Below are 11 films that contain manganese with their density of states near the Fermi level and maximum atomic spin moment. All values come from PBE calculations run in FLEUR. Structure relaxation was done earlier, with PBEsol.

| crystal | crystal structure | film | DOS within 0.2 eV of the Fermi level (states/eV per atom) | max. spin moment of an atom (μB) |
|---|---|---|---|---|
| MnInNi2(110) | Heusler | 8.4 Å | 0.68 | 3.657 |
| Mn2Ni3Pd3(111) | – | 8 Å, Pd at the surface | 1.07 | 3.432 |
| MnAu2(001) | I4/mmm | 4.3 Å | 0.42 | 4.126 |
| Mn2CdSi(110) | P4/mmm | 7.7 Å | 0.74 | 2.785 |
| BaMn2Sb2(101) | I4/mmm | 4.2 Å | 0.79 | 3.276 |
| BaMnAu2(110) | P4/mmm | 9.7 Å | 0.68 | 4.082 |
| BaMn2P2(101) | – | 7 Å, P at the surface | 0.80 | 2.697 |
| MnS(001) | – | 12 Å, Mn at the surface | 0.61 | 3.954 |
| MnNi(110) | CsCl type | 4.1 Å | 0.66 | 3.523 |
| Mn3Sn(0001) | P6_3/mmc | 8.5 Å | 1.06 | 2.650 |
| MnNi3(111) | Cu3Au type | 8.1 Å | 1.17 | 3.460 |

The density of states near the Fermi level is highest for MnNi3(111) and lowest for MnAu2(001), with values of 1.17 states/eV per atom and 0.42 states/eV per atom. There is a general tendency for the density of states near the Fermi level to be lower in crystals where the maximum atomic spin moment is larger. MnNi3(111) and Mn2CdSi(110) break the pattern. MnNi3(111) has the larger maximum atomic spin moment, 3.460 μB to 2.785 μB, but its density of states near the Fermi level is higher, 1.17 states/eV per atom to 0.74 states/eV per atom.